Crystals of three elements: estimated Vickers hardness, basal-plane lattice thermal conductivity at 300 K and Poisson's ratio

For 12 crystals of three elements, the table gives the estimated Vickers hardness, basal-plane lattice thermal conductivity at 300 K and Poisson's ratio as PET-OMAD-S calculations in UPET yield them.

```
crystal    structure  estimated Vickers hardness (GPa)  basal-plane lattice thermal conductivity at 300 K (W/(m K))  Poisson's ratio
B3PN2          I-4m2                                35                                                          229           0.1544
Al2GaSb3        P3m1                                 4                                                           33           0.2571
AlBAs2         P-4m2                                 8                                                           84           0.2578
Al2GaN3        I-4m2                                16                                                          129           0.2593
AlGa4Sb5       I-4m2                                 4                                                           25           0.2660
AlIn4Sb5         R3m                                 3                                                           10           0.2811
Si4GeSn        I-4m2                                 6                                                           32           0.2836
Ga2InP3        I-4m2                                 6                                                           47           0.2839
Ga3In2Sb5        R3m                                 3                                                            9           0.2840
In5Sb4As         R3m                                 3                                                            9           0.2933
AlIn2As3       I-4m2                                 4                                                           14           0.2945
AlIn4N5          R3m                                 8                                                           55           0.3266
```

Averaged over the 3 crystals that contain nitrogen, the basal-plane lattice thermal conductivity at 300 K comes to 138 W/(m K), compared with 29 W/(m K) for the rest. The basal-plane lattice thermal conductivity at 300 K and the estimated Vickers hardness mostly rise together in this table. Compare Al2GaSb3 with Si4GeSn: the basal-plane lattice thermal conductivity at 300 K of Al2GaSb3, 33 W/(m K), exceeds that of Si4GeSn, 32 W/(m K), yet the estimated Vickers hardness of Al2GaSb3, 4 GPa, is lower than the 6 GPa of Si4GeSn.